For 9 crystals that contain oxygen, the band gap, volume per atom and density were calculated in SIESTA at the revPBE level and are listed in the table.

```
crystal          band gap (eV)  volume per atom (Å³)  density (g/cm³)
ZnCuO2 (R3m)             0.000                12.341             5.41
ZnCd4O5 (I4/m)           0.000                13.252             7.46
WMo3O8 (Cmmm)            0.000                11.391             7.28
Cd3HgO4 (Pm-3m)          0.000                14.297             8.74
Na3InO2 (Pmmm)           0.000                18.916             3.16
WO3 (P-42_1m)            1.044                14.482             6.65
HfSnO4 (I4_1/a)          2.586                11.937             8.37
GeO2 (C222_1)            3.021                17.049             3.40
TiO2 (Fd-3m)             3.196                24.962             1.77
```

Crystals with a larger volume per atom mostly have a lower density. Cd3HgO4 goes against this tendency. Its volume per atom is larger than that of WMo3O8 (14.297 Å³ against 11.391 Å³), yet its density is higher (8.74 g/cm³ against 7.28 g/cm³). Cd3HgO4 has the larger volume per atom but still the higher density. The reason is its mean atomic mass of 75.2 u, against 50.0 u for WMo3O8. Density is mass over volume, and here the mass difference dominates. TiO2 has the largest volume per atom, at 24.962 Å³. WMo3O8 has the smallest, at 11.391 Å³.